Below are calculated mean nearest-neighbour distance and electron affinity for 12 sheets that contain tellurium. The method throughout is LDA, and the code is SIESTA.

| crystal | form | mean nearest-neighbour distance (Å) | electron affinity (eV) |
|---|---|---|---|
| Bi2Te3 | 2 layers | 3.085 | 4.62 |
| Sb2Te3 | 3 layers | 3.029 | 4.56 |
| Bi4Te3Se3 | single layer | 2.950 | 4.94 |
| W2MoTe6 | single layer | 2.717 | 3.82 |
| WTe2 | 4 layers | 2.722 | 4.01 |
| Sc2TeSe2 | single layer | 2.659 | 4.81 |
| BaSb2Te4 | single layer | 3.108 | 4.63 |
| GaGeTe | 2 layers | 2.498 | 4.13 |
| In2Te5 | 2 layers | 2.813 | 4.23 |
| Bi2TeSe2 | turned 180°, Se over Bi | 2.938 | 5.05 |
| As2Te3 | single layer | 2.742 | 4.21 |
| Zr3TeSeS4 | single layer | 2.580 | 5.31 |

Do not look for a trend between the mean nearest-neighbour distance and the electron affinity here, because the table does not show one. The largest mean nearest-neighbour distance belongs to BaSb2Te4, with 3.108 Å, and the smallest mean nearest-neighbour distance to GaGeTe, with 2.498 Å.